Calculations with PBE in VASP 6.6.1 yield the volume per atom and density of 12 crystals that contain boron, which the table collects. Only the mean atomic mass comes from the formula. It is not an outcome of the calculations.

```
crystal,structure,mean atomic mass (u),volume per atom (Å³),density (g/cm³)
K2NaBCl6,P1,32,28.0,1.9
CsB5,Pmmm,31,27.5,1.9
Pr2B,Cmmm,98,25.2,6.4
Ca4B3,P4mm,28,22.9,2.0
NaB,rock salt,17,19.5,1.4
Al3B2As,P-62m,30,17.3,2.8
K2SiB2,I4/mmm,26,17.1,2.5
Si4B2F,spinel,22,14.3,2.5
BP2,P2/m,24,14.0,2.9
Ti2BeAlB,P3m1,29,13.6,3.5
BF,Amm2,15,12.0,2.1
SiB5,P3m1,14,8.3,2.8
```

Of the crystals in the table, K2NaBCl6 has the largest volume per atom, 28.0 Å³, and SiB5 the smallest volume per atom, 8.3 Å³. In most cases, where the mean atomic mass is higher, the volume per atom is larger too. The tendency does not hold for Ti2BeAlB and NaB. Although Ti2BeAlB has a higher mean atomic mass (29 u, compared with 17 u), its volume per atom is smaller: 13.6 Å³ against 19.5 Å³.